**Calculated elastic constant C13 and transverse speed of sound for crystals that contain silicon**

The table below lists the elastic constant C13 and transverse speed of sound of 6 crystals that contain silicon, calculated with LDA in Quantum ESPRESSO. Unlike the other columns, the mean atomic mass followed directly from the formula.

```
crystal,C13 (GPa),mean atomic mass (u),transverse speed of sound (km/s)
SiGe (P3m1),36,50.36,3.820
Cu2HgSiSe4 (I-42m),66,83.96,2.022
Cu2HgSiS4 (I-42m),80,60.50,2.416
TiSiC2 (P3m1),115,24.99,4.599
ZrSiO4 (I4_1/amd),157,30.55,4.736
SiO2 (rutile),194,20.03,7.132
```

At the top of the range for elastic constant C13 was SiO2 with 194 GPa. At the bottom was SiGe with 36 GPa. In most cases, the crystals with the higher elastic constant C13 also showed the higher transverse speed of sound. Comparing Cu2HgSiSe4 with SiGe gave an exception. Cu2HgSiSe4 had a higher elastic constant C13, 66 GPa against 36 GPa, and still a transverse speed of sound that was lower, 2.022 km/s against 3.820 km/s.